### Record of volume per atom and formation energy for crystals of four elements

Runs in GPAW 26.7.0 with r2SCAN+D3(BJ) gave the volume per atom and formation energy of the 9 crystals of four elements listed in the table. The column for mean atomic mass came from the chemical formula alone, not from any calculation.

| crystal | volume per atom (Å³) | formation energy (eV/atom) | mean atomic mass (u) |
|---|---|---|---|
| NbAuSe2O7 (Cmcm) | 13.888 | -1.26 | 50.89 |
| TiWSeS3 (P3m1) | 19.053 | -1.12 | 67.81 |
| LiAlCd2Se4 (I-42m) | 25.508 | -0.99 | 71.83 |
| Mo2TeSe2S (Pm) | 20.921 | -0.71 | 84.92 |
| NbRe3Se3S5 (P3m1) | 19.201 | -0.55 | 87.40 |
| NbGaTe2Se2 (P-6m2) | 23.874 | -0.32 | 95.96 |
| NbRhTe2Se2 (Pm) | 23.891 | -0.63 | 101.49 |
| ZrHfTeSe3 (P3m1) | 26.587 | -1.43 | 105.70 |
| TaNbTe2Se2 (P3m1) | 24.639 | -0.71 | 114.50 |

ZrHfTeSe3 came out with the largest volume per atom (26.587 Å³), while NbAuSe2O7 had the smallest volume per atom (13.888 Å³). Crystals with a higher mean atomic mass mostly had a larger volume per atom as well. NbGaTe2Se2 and LiAlCd2Se4 were one exception. Although NbGaTe2Se2 had the higher mean atomic mass (95.96 u, against 71.83 u for LiAlCd2Se4), its volume per atom of 23.874 Å³ was smaller than the 25.508 Å³ of LiAlCd2Se4. Averaged over the 5 crystals that contain tellurium, the volume per atom was 23.982 Å³, against 19.413 Å³ for the rest.